Calculated gap between filled and empty levels and maximum atomic spin moment of fluorine interstitials

Table below has 6 fluorine interstitials. Columns: gap between filled and empty levels and maximum atomic spin moment. All values calculated with PBE in CP2K 2026.2. Before these runs, all structures were relaxed with r2SCAN.

```
crystal,crystal structure,defect,gap between filled and empty levels (eV),max. spin moment of an atom (μB)
CaH2,Pnma,"F interstitial, cell of 25 atoms",0.2,0.26
ZrHfGe2O8,I-4,"F interstitial, cell of 25 atoms",0.4,0.30
CsCl,CsCl type,"F interstitial, cell of 33 atoms",0.9,0.36
TeO2,P4_12_12,"F interstitial, cell of 25 atoms",0.1,0.45
ZnF2,P4_2/mnm,"F interstitial, cell of 25 atoms",0.8,0.45
TiCoSb,half-Heusler,"F interstitial, cell of 25 atoms",0.3,0.64
```

Gap between filled and empty levels shows no clear dependence on maximum atomic spin moment in these rows. The gap between filled and empty levels of the F interstitial in CsCl is the largest here, 0.9 eV. That of the F interstitial in TeO2 is the smallest, 0.1 eV.